## Computed distance to the site's neighbours, change in volume per atom and substitution energy for a set of point defects in crystals that contain indium

The table below collects the distance to the site's neighbours, change in volume per atom and substitution energy for 14 point defects in crystals that contain indium. Every value comes from a PBE+D3(BJ) calculation carried out in GPAW.

| crystal | crystal structure | defect | mean distance to neighbours (Å) | change in volume (%) | substitution energy (eV) |
|---|---|---|---|---|---|
| Ga3InSe3S | P3m1 | As-doped, cell of 32 atoms | 2.4273 | −1.1 | 1.43 |
| GaInS2 | R3m | Sn-doped, cell of 28 atoms | 2.6906 | 2.6 | 1.40 |
| GaInTeSe | P3m1 | Si-doped, cell of 32 atoms | 2.6078 | −0.2 | 1.39 |
| GaIn3Se3S | P3m1 | As-doped, cell of 32 atoms | 2.4621 | −0.7 | 1.36 |
| InSe | P6_3/mmc | Sn-doped, cell of 32 atoms | 2.7703 | 0.6 | 1.05 |
| InS | P6_3/mmc | Cd-doped, cell of 32 atoms | 2.5860 | −0.5 | 0.92 |
| Ga2In2TeSe3 | P3m1 | Sn-doped, cell of 32 atoms | 2.7603 | 1.8 | 0.91 |
| GaInSeS | P3m1 | Br-doped, cell of 32 atoms | 2.8352 | 1.3 | 0.85 |
| Ga3InSe4 | P3m1 | Cd-doped, cell of 48 atoms | 2.6072 | −1.0 | 0.84 |
| GaIn3Te2Se2 | P3m1 | As-doped, cell of 32 atoms | 2.4789 | −2.2 | 0.68 |
| GaInSe2 | R3m | Cd-doped, cell of 28 atoms | 2.6826 | 0.4 | 0.64 |
| In2SeS | P-6m2 | Te-doped, cell of 32 atoms | 2.7906 | 1.4 | 0.60 |
| VInP2I2 | P-6m2 | Se-doped, cell of 24 atoms | 2.6980 | −1.1 | 0.57 |
| GaIn3Se4 | P3m1 | S-doped, cell of 32 atoms | 2.5367 | −0.7 | −0.26 |

Looking at the change in volume per atom and the distance to the site's neighbours side by side, the two tend to increase together: a larger change in volume per atom mostly comes with a larger distance to the site's neighbours. An example that runs the other way is Cd-doped InS, whose change in volume per atom of −0.5 % is larger than the −1.1 % of Se-doped VInP2I2, while its distance to the site's neighbours, 2.5860 Å, is smaller than the 2.6980 Å found for Se-doped VInP2I2. Among the crystals listed, the largest change in volume per atom belongs to Sn-doped GaInS2 (2.6 %) and the smallest change in volume per atom to As-doped GaIn3Te2Se2 (−2.2 %). Every defect is treated as neutral, and its energy is given for the exchange of atoms with the pure elements.